**Density of states near the Fermi level and work function for a set of films that contain lanthanum**

The table lists the density of states near the Fermi level and work function of 6 films that contain lanthanum. All values were calculated with PBE in CP2K 2026.2. Structural relaxation had been done with LDA before these calculations.

```
crystal,crystal structure,film,DOS within 0.2 eV of the Fermi level (states/eV per atom),work function (eV)
La3Sc(0001),P6_3/mmc,14.2 Å,1.78,3.3
LaPd2Sb2(100),P4/nmm,9.2 Å,0.49,4.1
La2NiSi3(11-20),P-6m2,4.0 Å,0.77,3.8
LaGa3Pd(100),I-4m2,8.5 Å,0.39,3.6
LaPd2As2(100),I4/mmm,12.7 Å,0.38,3.7
LaAlGe(110),I4_1md,6.0 Å,0.37,3.4
```

Of all entries, LaPd2Sb2(100) has the largest work function (4.1 eV). La3Sc(0001) has the smallest (3.3 eV). The work function shows no clear trend with the density of states near the Fermi level.